Calculated maximum zone-centre phonon frequency without LO shift, density and mean nearest-neighbour distance for crystals that contain tellurium

Calculations with r2SCAN+D3(BJ) in GPAW were carried out for 20 crystals that contain tellurium, and the resulting maximum zone-centre phonon frequency without LO shift, density and mean nearest-neighbour distance are tabulated below.

```
crystal      structure  max. phonon at Γ, no LO shift (cm⁻¹)  density (g/cm³)  mean nearest-neighbour distance (Å)
InTe         rock salt                                    89            6.854                                 3.09
Al2TeSe         P6_3mc                                   451            3.855                                 2.55
Li2Te     antifluorite                                   314            3.481                                 2.80
HgTe       zinc blende                                   106            7.799                                 2.83
KNaTe           P4/nmm                                   198            3.099                                 3.23
Ga4Te3Se            Pm                                   297            5.323                                 2.52
InTe          P6_3/mmc                                   206            5.638                                 2.81
Ga2TeSe            R3m                                   302            5.234                                 2.50
In2TeSe         P6_3mc                                   216            5.573                                 2.73
SnTe2        CdI2 type                                   158            6.788                                 3.01
MgTe       zinc blende                                   245            3.798                                 2.78
SiTe2             Ibam                                   415            4.565                                 2.52
KCuTe           P4/nmm                                   155            4.865                                 2.93
Zn4TeS3           P3m1                                   346            4.754                                 2.35
Ga2TeSe         P6_3mc                                   302            5.247                                 2.50
Bi2TeS2           R-3m                                   244            7.051                                 2.84
HfTe2        CdI2 type                                   183            7.854                                 2.88
LaAlTe3           P3m1                                   360            5.076                                 2.81
ZrTe2        CdI2 type                                   218            6.290                                 2.90
MoTeS              R3m                                   415            6.744                                 2.52
```

Al2TeSe has the highest maximum zone-centre phonon frequency without LO shift of the table, 451 cm⁻¹, and InTe (rock salt) the lowest, 89 cm⁻¹. Where the maximum zone-centre phonon frequency without LO shift is higher, the mean nearest-neighbour distance is usually smaller. An exception is LaAlTe3: its maximum zone-centre phonon frequency without LO shift is higher than that of Ga4Te3Se (360 cm⁻¹ against 297 cm⁻¹), yet its mean nearest-neighbour distance is larger (2.81 Å against 2.52 Å). In the series Al2TeSe 451 cm⁻¹, Ga2TeSe (P6_3mc) 302 cm⁻¹, In2TeSe 216 cm⁻¹, one element moves down its group at each step, and the maximum zone-centre phonon frequency without LO shift falls each time. The 3 crystals that contain indium have a mean maximum zone-centre phonon frequency without LO shift of 170 cm⁻¹, the others one of 277 cm⁻¹.